Results for crystals of space group Pa-3: density, minimum direct gap and mean nearest-neighbour distance

In this table you will find 10 crystals of space group Pa-3. I computed their density, minimum direct gap and mean nearest-neighbour distance with PBEsol, running VASP 6.6.1.

```
crystal  density (g/cm³)  minimum direct gap (eV)  mean nearest-neighbour distance (Å)
ScHO2              3.706                      4.1                               1.4441
HfV2O7             3.737                      2.6                               1.7333
SnSe2O6            4.417                      2.9                               1.7629
GaP                4.554                      0.2                               2.3242
BaO2               5.065                      2.6                               1.8812
MgTe2              5.414                      1.0                               2.8220
PdP2               6.054                      0.8                               2.2502
GeO2               6.642                      1.1                               1.9255
LuHO2              8.608                      4.6                               1.4761
HfO2              10.377                      4.4                               2.0930
```

As a rough rule, the larger the minimum direct gap, the smaller the mean nearest-neighbour distance, with some exceptions. I would point to HfO2 and HfV2O7 as a case that goes against this. Although HfO2 has the larger minimum direct gap (4.4 eV, compared with 2.6 eV), its mean nearest-neighbour distance (2.0930 Å) is larger than that of HfV2O7 (1.7333 Å). The minimum direct gap ranges from 0.2 eV for GaP up to 4.6 eV for LuHO2.